Calculated outward shift of the neighbours, defect formation energy and maximum shift of a host atom of point defects in crystals that contain selenium

This table shows the outward shift of the neighbours, defect formation energy and maximum shift of a host atom of 11 point defects in crystals that contain selenium. None of the values is measured: all were calculated in SevenNet with SevenNet-0+D3(BJ).

```
crystal,crystal structure,defect,mean outward shift of neighbours (Å),defect formation energy (eV),max. shift of a host atom (Å)
HfSnSe4,P-3m1,"Se vacancy (next to 3 Sn), cell of 23 atoms",-0.06,1.1,0.97
MgZn4Se4S,R3m,"Se vacancy (site 1 of 4), cell of 29 atoms",-0.55,3.9,0.76
In2SeS,P-3m1,"In-on-S antisite, −1.5% biaxial strain in the (0001) plane, cell of 32 atoms",0.05,1.7,0.27
ZrHfSe4,P-3m1,"Se vacancy (site 1 of 4), cell of 35 atoms",0.20,2.8,0.21
W2Mo2SeS7,Cm,"Se-on-W antisite (next to 6 S), cell of 24 atoms",0.05,4.2,0.10
WMoSe2S2,P3m1,"S-on-Mo antisite, cell of 24 atoms",0.05,4.3,0.08
W2TeSe2S,P3m1,"Se vacancy (site 1 of 2), cell of 23 atoms",-0.04,2.9,0.07
BiSbTe2Se,R3m,"Sb-on-Se antisite (6-fold site), cell of 30 atoms",0.05,0.9,0.07
TiSnSe4,P3m1,"Se-on-Sn antisite, cell of 24 atoms",-0.04,1.6,0.05
HfSeS,P3m1,"Se-on-S antisite, cell of 27 atoms",0.04,0.5,0.04
Mo4SeS7,P3m1,"S-on-Se antisite, cell of 48 atoms",-0.03,-0.5,0.03
```

The outward shift of the neighbours of the Se vacancy in ZrHfSe4, 0.20 Å, is the largest in the table, while that of the Se vacancy in MgZn4Se4S, -0.55 Å, is the smallest. If we compare the outward shift of the neighbours with the defect formation energy, no clear pattern appears in this set of crystals. Here we consider neutral defects only, and the energies assume that atoms are exchanged with the pure elements.